Values: elastic constant C12 and lattice parameter c of 8 crystals of space group R3m that contain sulfur, obtained from PBE+D3(BJ) calculations run in GPAW 26.7.0.

| crystal | C12 (GPa) | c (Å) |
|---|---|---|
| MoSeS | 49 | 18.3666 |
| TaS2 | 66 | 17.8392 |
| Sb2TeSeS | 24 | 28.1386 |
| ReSeS | 9 | 18.9042 |
| MoS2 | 57 | 17.9503 |
| GaInS2 | 27 | 23.5919 |
| CeZrS2O2 | 39 | 26.3601 |
| WS2 | 55 | 18.0993 |

Crystals with a larger lattice parameter c mostly have a lower elastic constant C12. Compare CeZrS2O2 and ReSeS: the lattice parameter c is 26.3601 Å against 18.9042 Å, so larger for CeZrS2O2, but the elastic constant C12 of CeZrS2O2, 39 GPa, is higher than the 9 GPa of ReSeS. Of all entries, TaS2 has the highest elastic constant C12, at 66 GPa, while ReSeS has the lowest, at 9 GPa.